The table below lists the longitudinal speed of sound, Debye temperature, volume per atom and bulk modulus of 8 crystals of space group Cm, calculated with PET-OMat-S in UPET.

```
crystal        longitudinal speed of sound (km/s)  elastic Debye temperature (K)  volume per atom (Å³)  bulk modulus (GPa)
MgZnPb2Te4                                    2.8                         147.05                  34.9                  31
In8CdHgSb8Se2                                 3.3                         174.81                  35.5                  39
AlGaSbAs                                      4.6                         293.65                  26.7                  54
WMoN3F3                                       5.5                         393.39                  16.1                  90
Al4Ga4SbN7                                    6.5                         534.69                  12.9                 111
AlB3As2P2                                     7.7                         620.21                  14.9                 114
Al6Ni3PtRu2                                   5.9                         436.39                  13.0                 174
Al6NiPt3Ru2                                   5.2                         361.76                  13.8                 185
```

Bulk modulus and volume per atom tend to move in opposite directions here, with some exceptions. Against the tendency, Al6NiPt3Ru2 shows a higher bulk modulus than Al4Ga4SbN7 (185 GPa vs. 111 GPa), while its volume per atom is larger (13.8 Å³ vs. 12.9 Å³). The largest volume per atom in the table belongs to In8CdHgSb8Se2 (35.5 Å³), the smallest to Al4Ga4SbN7 (12.9 Å³).